Listed are 14 crystals of two elements with their electron mean free path at 300 K, density of states near the Fermi level, phonon-limited resistivity at 300 K and density, as calculated with PBEsol in the unnamed plane-wave code.

| crystal | structure | electron mean free path at 300 K (nm) | DOS within 0.2 eV of the Fermi level (states/eV per atom) | resistivity from phonons at 300 K (μΩ cm) | density (g/cm³) |
|---|---|---|---|---|---|
| NiCu2 | Cmcm | 40.69 | 0.481 | 3 | 9.39 |
| Al2Cu | antifluorite | 24.71 | 0.280 | 4 | 4.16 |
| In2Pd | antifluorite | 16.27 | 0.374 | 6 | 8.69 |
| Li3Al2 | R-3m | 16.92 | 0.193 | 10 | 1.56 |
| Al2Ir | P-62m | 20.08 | 0.243 | 10 | 9.47 |
| NbH2 | fluorite | 7.59 | 0.321 | 11 | 6.84 |
| MoB | Cmcm | 6.43 | 0.440 | 12 | 8.72 |
| Ti4C3 | Cmmm | 8.74 | 0.427 | 21 | 4.80 |
| V2Sn | I4/mmm | 6.53 | 0.667 | 22 | 7.94 |
| WN | Cm | 18.29 | 0.131 | 24 | 15.28 |
| Ta2Si | CdI2 type | 6.10 | 0.418 | 27 | 12.58 |
| W2C | P-31m | 2.73 | 0.549 | 39 | 17.04 |
| Sc3In | Cu3Au type | 2.02 | 1.774 | 74 | 4.67 |
| BaSi2 | R-3m | 3.72 | 0.503 | 82 | 4.05 |

Sc3In has the highest density of states near the Fermi level in the table, 1.774 states/eV per atom. The lowest density of states near the Fermi level, 0.131 states/eV per atom, belongs to WN. The electron mean free path at 300 K and the density of states near the Fermi level largely run against each other: a longer electron mean free path at 300 K usually comes with a lower density of states near the Fermi level. One exception is NiCu2 compared with NbH2: its electron mean free path at 300 K is longer (40.69 nm against 7.59 nm), but its density of states near the Fermi level is higher (0.481 states/eV per atom against 0.321 states/eV per atom).